Calculated band gaps of 18 crystals that contain fluorine are given below. Method: HSE06@PBE. Program: GPAW. Geometry relaxation was done separately, with r2SCAN. Unlike the other values, the mean atomic mass is not computed. It is derived from the formula.

| crystal | mean atomic mass (u) | band gap (eV) |
|---|---|---|
| CaZnBiF (P4/nmm) | 83 | 0.6 |
| Hg2IF (I4mm) | 137 | 2.7 |
| CaF2 (Pmc2_1) | 26 | 8.8 |
| BaIF (P4/nmm) | 94 | 5.0 |
| Cs3RbAg2Bi2F12 (P-4m2) | 67 | 4.3 |
| Sr2OF2 (Cmmm) | 46 | 4.5 |
| InF3 (ReO3 type) | 43 | 6.0 |
| SrF2 (fluorite) | 42 | 9.0 |
| CaSiF6 (Fm-3m) | 23 | 9.7 |
| Cs2SiCl5F (I4mm) | 54 | 5.2 |
| Tl6SiGeF14 (Cmmm) | 72 | 4.7 |
| Rb2SnPbF6 (P4/mmm) | 61 | 2.9 |
| SbF3 (Fm-3m) | 45 | 5.2 |
| BiF3 (ReO3 type) | 66 | 4.1 |
| Cs3KP2O6F2 (Pmn2_1) | 45 | 6.5 |
| Cs2NaYF6 (Fm-3m) | 49 | 9.4 |
| CsKAl2F8 (P-4m2) | 31 | 8.9 |
| CsF (rock salt) | 76 | 7.4 |

Mean atomic mass and band gap tend to move in opposite directions: where mean atomic mass is higher, band gap is mostly smaller. CsF and Sr2OF2 depart from this. The mean atomic mass of CsF is higher (76 u against 46 u), but its band gap is larger (7.4 eV against 4.5 eV). A further exception is BaIF. Its mean atomic mass of 94 u is higher than that of Rb2SnPbF6 (61 u), but its band gap of 5.0 eV is larger than the 2.9 eV of Rb2SnPbF6. Mean band gap: 3.0 eV for the 3 crystals that contain bismuth, 6.4 eV for the rest.